### Table of change in volume per atom, distance to the site's neighbours, maximum atomic spin moment and maximum gap near the Fermi level for antimony-doped crystals

For this exercise we computed the change in volume per atom, distance to the site's neighbours, maximum atomic spin moment and maximum gap near the Fermi level of 8 antimony-doped crystals with PBE, using VASP 6.6.1, and collected the results in the following table.

| crystal | crystal structure | defect | change in volume (%) | mean distance to neighbours (Å) | max. spin moment of an atom (μB) | max. gap near the Fermi level (eV) |
|---|---|---|---|---|---|---|
| MgF2 | rutile | Sb-doped, +1.5% biaxial strain in the (001) plane, cell of 24 atoms | 5.687 | 2.3390 | 0.36 | 3.4 |
| Sr2SeS | P4/mmm | Sb-doped, cell of 32 atoms | 1.663 | 3.1977 | 0.25 | 1.7 |
| SiO2 | C2 | Sb-doped, cell of 24 atoms | 1.987 | 1.9989 | 0.23 | 3.4 |
| Zr3HfO8 | Pmm2 | Sb-doped, cell of 24 atoms | 1.926 | 2.1140 | 0.23 | 1.9 |
| GeO2 | C2 | Sb-doped, cell of 24 atoms | 3.034 | 1.9971 | 0.21 | 1.4 |
| Li4TiO4 | Cmcm | Sb-doped, cell of 36 atoms | 2.216 | 2.0065 | 0.20 | 2.1 |
| Si3Ge3N8 | R3 | Sb-doped, cell of 28 atoms | 3.575 | 2.0787 | 0.18 | 1.2 |
| CaPtB2O6 | R-3 | Sb-doped, cell of 40 atoms | 1.424 | 2.0255 | 0.16 | 2.0 |

The change in volume per atom is largest for Sb-doped MgF2, at 5.687 %, and smallest for Sb-doped CaPtB2O6, at 1.424 %. The maximum atomic spin moment and the change in volume per atom do not appear to be related in any clear way for these crystals. A mean change in volume per atom of 2.117 % is found for the 5 crystals that contain oxygen, against 3.642 % for all the others.